**Calculated band gap and volume per atom of crystals of space group Cc that contain selenium**

Below are calculated values of band gap and volume per atom for 6 crystals of space group Cc that contain selenium. The calculations used PBE in the unnamed plane-wave code. The mean atomic mass needs no calculation. The formula fixes it.

```
crystal,mean atomic mass (u),band gap (eV),volume per atom (Å³)
Li2GeSe2S,46,1.69,22.96
Au2BiSbSe4,130,0.80,32.11
GaCuSeS,61,0.34,20.83
Li2GeSeS2,38,1.91,21.92
Li2GeSe3,54,1.58,24.38
Cu2GeSe3,73,0.00,22.34
```

Of all entries, Li2GeSeS2 shows the largest band gap (1.91 eV). The smallest band gap belongs to Cu2GeSe3 (0.00 eV). Crystals with a larger band gap mostly have a lower mean atomic mass. The tendency has exceptions. Compare Au2BiSbSe4 with GaCuSeS. The band gap of Au2BiSbSe4 is larger, at 0.80 eV versus 0.34 eV. Its mean atomic mass, at 130 u versus 61 u, is higher all the same. Averaged over the 3 crystals that contain lithium, the band gap is 1.73 eV. Averaged over all others, it is 0.38 eV.